### Computed defect formation energy and maximum shift of a host atom for point defects in crystals that contain cadmium

For 8 point defects in crystals that contain cadmium, the defect formation energy and maximum shift of a host atom were obtained from PET-OMat-S+D3(BJ) calculations in UPET 0.3.1 and are collected in the following table.

\begin{tabular}{lrrrr}
\hline
crystal & crystal structure & defect & defect formation energy (eV) & max. shift of a host atom (Å) \\
\hline
Cs4CdHgTe2 & R-3m & Hg-on-Cd antisite, −2\% biaxial strain in the (0001) plane, cell of 32 atoms & -0.638 & 0.0 \\
Cd2TeSe & R3m & Te-on-Se antisite, cell of 28 atoms & 0.343 & 0.2 \\
Cd6SeS5 & Cm & Li interstitial, cell of 25 atoms & -0.525 & 0.2 \\
KCd4P3 & R-3m & P vacancy (4-fold site), −3\% biaxial strain in the (0001) plane, cell of 31 atoms & 0.969 & 0.2 \\
MgZn4Cd3O8 & P3m1 & Zn vacancy (site 1 of 2), cell of 31 atoms & 5.537 & 0.3 \\
Cd3HgTe2Se2 & P3m1 & Cd vacancy (site 3 of 3), cell of 31 atoms & 2.265 & 0.4 \\
MgCd2Te2Se & P3m1 & Mg vacancy, cell of 23 atoms & 3.836 & 0.4 \\
CdHgTeSe & P3m1 & Hg-on-Se antisite, cell of 36 atoms & 2.483 & 0.6 \\
\hline
\end{tabular}

In most cases, the defect formation energy is higher where the maximum shift of a host atom is larger. Contrary to this tendency, the Hg-on-Se antisite in CdHgTeSe has a larger maximum shift of a host atom than the Zn vacancy in MgZn4Cd3O8 (0.6 Å against 0.3 Å), while its defect formation energy is lower (2.483 eV against 5.537 eV).

Only neutral defects are treated here. Their energies are referenced to the pure elements, with which atoms are exchanged.